This table covers 14 crystals that contain aluminium. For each crystal it gives the mean nearest-neighbour distance and formation energy. The values come from calculations with PBE, run in Quantum ESPRESSO 7.5.

| crystal | mean nearest-neighbour distance (Å) | formation energy (eV/atom) |
|---|---|---|
| AlBiO3 (R3c) | 1.985 | -2.0464 |
| Y2AlGa2InN6 (P1) | 2.008 | -0.8344 |
| AlRu2BiO6 (R3) | 2.005 | -1.2450 |
| BaSrAl7Ge (P4mm) | 2.821 | -0.2613 |
| TiAl (Pmmm) | 2.834 | -0.2010 |
| AlBP2 (P-4m2) | 2.126 | -0.2691 |
| Sc2AlN3 (I-4m2) | 2.027 | -1.4631 |
| VAl5 (R-3c) | 2.708 | -0.1748 |
| AlCd3 (P4/mmm) | 3.070 | 0.0918 |
| AlInAg2O4 (P-6m2) | 2.081 | -1.4051 |
| Al4Ga4As3PN4 (R3m) | 2.070 | -0.2594 |
| SrAl2PbO6 (R32) | 2.004 | -2.2510 |
| Zr2Al3In3 (P-4m2) | 3.012 | -0.2506 |
| Al2Ga3As3P2 (R3m) | 2.430 | -0.4475 |

The largest mean nearest-neighbour distance belongs to AlCd3. The smallest mean nearest-neighbour distance belongs to AlBiO3. Where the mean nearest-neighbour distance is larger, the formation energy is usually higher too. Compare Al2Ga3As3P2 with Al4Ga4As3PN4. The mean nearest-neighbour distance is larger for Al2Ga3As3P2 (2.430 Å against 2.070 Å). The formation energy is lower for Al2Ga3As3P2 (-0.4475 eV/atom against -0.2594 eV/atom). This runs against the tendency. The calculations do not settle whether all of these crystals can be made. Some of them are purely hypothetical.